**Calculated values of volume per atom and density across crystals of space group P3m1**

We compute the volume per atom and density of 12 crystals of space group P3m1 with PET-OMat-S, using UPET, and collect the results in the table below. The mean atomic mass column reflects the composition only and is not a result of the calculations.

```
crystal,volume per atom (Å³),density (g/cm³),mean atomic mass (u)
CaSiGe,22.53,3.5,47
Si2GeSn,24.82,4.1,62
Ga3InP4,22.24,4.2,56
ZrSi5SnC5,13.24,4.3,34
Si2Ge5C,19.89,4.5,54
Ta2Si6Ge7C,20.63,5.3,66
CdHgO2,17.87,8.0,86
CoPd3Te2SeS,18.92,8.2,93
InCuAg2,18.28,8.9,99
TbYZr2Cu4Ru4,16.75,9.0,91
Ni2CuSn,13.37,9.3,75
TaVCN,10.12,10.6,64
```

- A larger volume per atom mostly goes with a lower density in this set.
- The trend does not hold for CoPd3Te2SeS and ZrSi5SnC5. Although the volume per atom of CoPd3Te2SeS is larger (18.92 Å³ against 13.24 Å³), its density is higher (8.2 g/cm³ against 4.3 g/cm³).
- The higher density of CoPd3Te2SeS compared with ZrSi5SnC5, despite its larger volume per atom, follows from its heavier atoms: the mean atomic mass is 93 u for CoPd3Te2SeS and 34 u for ZrSi5SnC5. Density is mean atomic mass over volume per atom.
- Si2GeSn has the largest volume per atom in the table (24.82 Å³), and TaVCN has the smallest volume per atom (10.12 Å³).